# A table of elastic constant C44, elastic constant C13 and elastic constant C12 for crystals of four elements

Here, 7 crystals of four elements are listed with their elastic constant C44, elastic constant C13 and elastic constant C12. Each value was computed with MACE-MPA-0 in MACE.

<table>
<tr><th>crystal</th><th>structure</th><th>C44 (GPa)</th><th>C13 (GPa)</th><th>C12 (GPa)</th></tr>
<tr><td>LiCuOs2O6</td><td>R32</td><td>95.46</td><td>158.5</td><td>184</td></tr>
<tr><td>HfNbGe2O8</td><td>P422</td><td>59.61</td><td>124.7</td><td>214</td></tr>
<tr><td>Zr2Hf2CN3</td><td>P3m1</td><td>111.82</td><td>119.4</td><td>162</td></tr>
<tr><td>HfTiPb2O6</td><td>P4/mmm</td><td>79.88</td><td>108.7</td><td>122</td></tr>
<tr><td>InCo4Ni2Sb</td><td>R-3m</td><td>33.71</td><td>102.1</td><td>137</td></tr>
<tr><td>GaCuSi2O6</td><td>R3</td><td>12.07</td><td>95.8</td><td>159</td></tr>
<tr><td>AlGaIn5N7</td><td>R3m</td><td>45.72</td><td>73.7</td><td>83</td></tr>
</table>

In most cases, a higher elastic constant C12 goes with a higher elastic constant C13. Comparing GaCuSi2O6 and HfTiPb2O6 shows an exception. The elastic constant C12 is higher for GaCuSi2O6 (159 GPa) than for HfTiPb2O6 (122 GPa). The elastic constant C13, however, is lower for GaCuSi2O6 (95.8 GPa) than for HfTiPb2O6 (108.7 GPa).

The highest elastic constant C13 in the table belongs to LiCuOs2O6 (158.5 GPa). The lowest elastic constant C13 belongs to AlGaIn5N7 (73.7 GPa). A mean elastic constant C13 of 121.9 GPa is found for the 4 crystals that contain oxygen. The remaining crystals give a mean of 98.4 GPa.